## Ionisation energy and band gap of single layers

Each of the 10 single layers in this table has its ionisation energy and band gap given, calculated with PBE+D3 in PySCF 2.15.1. The geometries come from an earlier relaxation with PBE+D3(BJ), not from the method used for the values.

| crystal | ionisation energy (eV) | band gap (eV) |
|---|---|---|
| Sb4Te3Se3 | 4.8 | 0.6 |
| InTe | 5.5 | 1.7 |
| BiSbTeSe2 | 5.5 | 0.9 |
| GeSn2Se6 | 5.8 | 0.4 |
| InSe | 6.0 | 1.6 |
| Sb2S3 | 6.0 | 0.8 |
| Bi2Se3 | 6.0 | 0.9 |
| GaS | 6.2 | 2.5 |
| InS | 6.5 | 1.8 |
| BiBr3 | 7.3 | 3.0 |

Crystals with a larger band gap mostly have a higher ionisation energy too. Sb2S3 and InTe are one counterexample. The band gap of InTe (1.7 eV) is larger than that of Sb2S3 (0.8 eV), but the ionisation energy of InTe (5.5 eV) is lower than that of Sb2S3 (6.0 eV). The 3 crystals that contain tellurium have a mean ionisation energy of 5.3 eV. The others average 6.3 eV.